Band gap and ionisation energy of films that contain phosphorus

This table holds band gap and ionisation energy for 11 films that contain phosphorus, all calculated in VASP at the HSE06 level. Geometry came from a prior PBE relaxation.

| crystal | crystal structure | film | band gap (eV) | ionisation energy (eV) |
|---|---|---|---|---|
| K4BeAsP(11-20) | R3m | 8.5 Å | 0.7 | 2.945 |
| In2BiP(110) | – | 10 Å, P at the surface | 0.3 | 4.960 |
| In3AsP2(010) | Imm2 | 12.8 Å | 1.4 | 5.427 |
| AlGaSbP(11-20) | P3m1 | 6.2 Å | 1.1 | 5.480 |
| In3SbP2(11-20) | P3m1 | 4.4 Å | 2.2 | 5.590 |
| ZnGeP2(110) | I-42d | 9.7 Å | 1.4 | 5.802 |
| GaInP2(11-20) | P3m1 | 8.1 Å | 2.4 | 5.841 |
| AlGaPN(11-20) | P3m1 | 7.1 Å | 1.9 | 5.885 |
| Al2Ga3P5(11-20) | R3m | 7.8 Å | 2.1 | 6.000 |
| BP(110) | zinc blende | 9.6 Å | 1.3 | 6.068 |
| Al4SbAsP2(010) | Cm | 4.1 Å | 2.7 | 6.148 |

At the top of the band gap range is Al4SbAsP2(010) with 2.7 eV. At the bottom is In2BiP(110) with 0.3 eV. Ionisation energy and band gap tend to rise together: where ionisation energy is higher, band gap is usually larger. The tendency does not hold for BP(110) and In3SbP2(11-20). Despite a higher ionisation energy (6.068 eV against 5.590 eV), BP(110) has a smaller band gap, 1.3 eV against 2.2 eV. With ionisation energy of 5.802 eV and 5.841 eV, ZnGeP2(110) and GaInP2(11-20) are near twins in that respect. In band gap they differ: 1.4 eV and 2.4 eV.